## Density and elastic constant C13 across crystals that contain sulfur

We now look at 9 crystals that contain sulfur. Their density and elastic constant C13, as given below, come from r2SCAN calculations carried out in VASP 6.6.1. The mean atomic mass is simply worked out from the formula, so it is not a result of the calculations.

| crystal | structure | mean atomic mass (u) | density (g/cm³) | C13 (GPa) |
|---|---|---|---|---|
| SO3 | R-3c | 20 | 4.322 | 94.61 |
| Mg2ScCuS4 | I-42m | 36 | 2.718 | 59.71 |
| CrAgS2 | R3m | 56 | 5.085 | 61.82 |
| Mg3HgSeS3 | P3m1 | 56 | 3.839 | 39.40 |
| ScGaAg2S4 | I-42m | 57 | 4.176 | 57.18 |
| CdS | wurtzite | 72 | 4.709 | 44.57 |
| Sn3SeS2 | P-3m1 | 83 | 5.439 | 42.97 |
| HgS | P6_3mc | 116 | 7.382 | 42.60 |
| Hg2TeS | P3m1 | 140 | 7.563 | 32.63 |

SO3 has the highest elastic constant C13 of the table, 94.61 GPa. At the other end is Hg2TeS, with 32.63 GPa. There is a general tendency for the elastic constant C13 to be lower in crystals whose mean atomic mass is higher. Not every pair follows this. Although CdS has a higher mean atomic mass than Mg3HgSeS3 (72 u against 56 u), its elastic constant C13 is higher (44.57 GPa against 39.40 GPa).